The table below lists net spin moments per atom for 8 crystals that contain palladium. These are calculated values, obtained with PBEsol using CP2K. The atomic positions and cell shapes were taken from a prior r2SCAN relaxation. Unlike the other columns, the mean atomic mass does not depend on the calculations. It is given by the formula.

| crystal | net moment per atom (μB) | mean atomic mass (u) |
|---|---|---|
| Li3PdRu3O8 (R-3m) | 0.00 | 37.2 |
| LaNi2Pd3 (Cmmm) | 0.00 | 95.9 |
| MnFeNi3Pd3 (Pmmm) | 1.24 | 75.8 |
| FePd (CsCl type) | 1.73 | 81.1 |
| Na4CuPdF8 (P-1) | 0.07 | 29.6 |
| LaNi4Pd (Cmmm) | 0.20 | 80.0 |
| CoPd8 (I4/mmm) | 0.00 | 101.1 |
| Li3PdOs3O8 (R-3m) | 0.01 | 55.1 |

I could not see any consistent connection between the net spin moments per atom and the mean atomic masses in this set.

Calculations of this kind do not tell us whether all of these crystals can actually be made, and some of them exist only on paper.